## Films with (11-20) faces compared by density of states near the Fermi level and work function

Using the unnamed code and r2SCAN, the density of states near the Fermi level and work function were calculated for 12 films with (11-20) faces, as listed in the table below. Before these calculations, all structures had been relaxed with PBEsol.

| crystal | crystal structure | film | DOS within 0.2 eV of the Fermi level (states/eV per atom) | work function (eV) |
|---|---|---|---|---|
| Ce2AsN(11-20) | – | 8 Å, Ce at the surface | 2.44 | 2.62 |
| ZrWC2(11-20) | P-6m2 | 4.6 Å | 0.77 | 3.69 |
| ZrNbN2(11-20) | P-6m2 | 4.6 Å | 0.73 | 3.81 |
| TaWMoP3(11-20) | P3m1 | 9.7 Å | 0.61 | 4.43 |
| Zr2Hf2CN3(11-20) | R3m | 4.8 Å | 0.51 | 3.23 |
| Ti2VCN2(11-20) | P3m1 | 4.4 Å | 0.50 | 3.60 |
| ZrHfCN(11-20) | R3m | 9.7 Å | 0.35 | 3.08 |
| TiWC2(11-20) | R-3m | 9.1 Å | 0.33 | 4.17 |
| PtTeSe(11-20) | P3m1 | 5.9 Å | 0.30 | 5.17 |
| MnFeSeS(11-20) | R3m | 5.2 Å | 0.29 | 4.32 |
| Si4GeC(11-20) | P3m1 | 7.2 Å | 0.20 | 4.88 |
| Si2GeC(11-20) | R3m | 6.8 Å | 0.16 | 4.70 |

As a rule, the density of states near the Fermi level goes down as the work function goes up, though not in every case. It does not hold for ZrNbN2(11-20) and ZrHfCN(11-20). Here the crystal with the larger work function, ZrNbN2(11-20) (3.81 eV against 3.08 eV), is also the one whose density of states near the Fermi level is higher (0.73 states/eV per atom against 0.35 states/eV per atom). The 5 crystals that contain nitrogen have a mean work function of 3.27 eV, the others one of 4.48 eV. The work function ranges from 2.62 eV for Ce2AsN(11-20) up to 5.17 eV for PtTeSe(11-20).